## The volume per atom and net spin moment per atom of crystals of space group R-3m

The table below lists the volume per atom and net spin moment per atom of 16 crystals of space group R-3m, calculated with PBE+U in VASP 6.6.1.

| crystal | volume per atom (Å³) | net moment per atom (μB) |
|---|---|---|
| K4CaFe3F12 | 16.50 | 0.2 |
| Cr3NiAg2O8 | 11.76 | 0.6 |
| KLi6VO6 | 9.70 | 0.0 |
| Eu2Zn11Cd6 | 19.66 | 0.0 |
| MnNi3Ag4O8 | 11.21 | 0.4 |
| GdNi7Ag2Au2 | 14.76 | 0.4 |
| Cs4CaNi3F12 | 17.47 | 0.3 |
| Rb2Mn3GeF12 | 17.49 | 0.3 |
| LaGdNi7 | 14.65 | 0.7 |
| Eu2Cd2Co12Ni3 | 13.85 | 0.3 |
| Cs2Fe3SnF12 | 18.08 | 0.7 |
| BaSr4Mn5O15 | 11.89 | 0.6 |
| Ba2NiTeO6 | 14.36 | 0.0 |
| SrCr3NiO8 | 13.90 | 0.6 |
| Li4AlNi3O8 | 8.59 | 0.2 |
| Mg4MnNi3O8 | 9.71 | 0.7 |

The volume per atom is largest for Eu2Zn11Cd6, where it reaches 19.66 Å³, and smallest for Li4AlNi3O8, where it comes to 8.59 Å³. Comparing the net spin moment per atom with the volume per atom, we find no clear pattern connecting the two for these crystals. For the 8 crystals that contain oxygen, the mean volume per atom is 11.39 Å³, and for all the others it is 16.56 Å³.